**Calculated formation energy, band gap and shear modulus of crystals that contain cadmium**

Calculations with LDA in CP2K were carried out for 12 crystals that contain cadmium. The resulting formation energy, band gap and shear modulus are summarized in the table. Unlike the other quantities, the mean atomic mass was not calculated but derived from the formula.

| crystal | structure | formation energy (eV/atom) | mean atomic mass (u) | band gap (eV) | shear modulus (GPa) |
|---|---|---|---|---|---|
| Cd4TeSe3 | Pmm2 | −0.48 | 101.77 | 0.2 | 16.07 |
| Cs2CdS2O6 | R-3m | −1.76 | 48.94 | 3.3 | 23.28 |
| CdCoSb2S2 | Pm | −0.28 | 79.83 | 0.0 | 35.63 |
| Ga2CdS4 | spinel | −0.72 | 54.30 | 1.3 | 28.64 |
| Cd4TeSeS2 | Pm | −0.54 | 90.04 | 0.3 | 17.01 |
| TiCd2SnO6 | R3 | −2.05 | 48.74 | 2.2 | 50.11 |
| ZnCdSe2 | P3m1 | −0.58 | 83.93 | 0.6 | 21.56 |
| Cd4Te2SeS | Pmm2 | −0.46 | 101.98 | 0.3 | 15.77 |
| Mg2Cd2Te2SeS | Pmm2 | −0.74 | 79.96 | 1.0 | 15.24 |
| Cd3Se2S | Immm | −0.49 | 87.87 | 0.0 | 36.48 |
| Cd4Te3Se | Pmm2 | −0.40 | 113.93 | 0.5 | 15.45 |
| CdBiO3 | R3 | −1.09 | 73.88 | 0.7 | 36.51 |

The shear modulus is highest for TiCd2SnO6 (50.11 GPa) and lowest for Mg2Cd2Te2SeS (15.24 GPa). Crystals with a higher shear modulus tend to have a lower mean atomic mass. Counter to the trend, Cd4TeSe3 shows a mean atomic mass of 101.77 u, which is higher than the 79.96 u found for Mg2Cd2Te2SeS, even though Cd4TeSe3 has the higher shear modulus (16.07 GPa against 15.24 GPa). The 5 crystals that contain tellurium have a mean shear modulus of 15.91 GPa, compared with 33.17 GPa for the remaining crystals.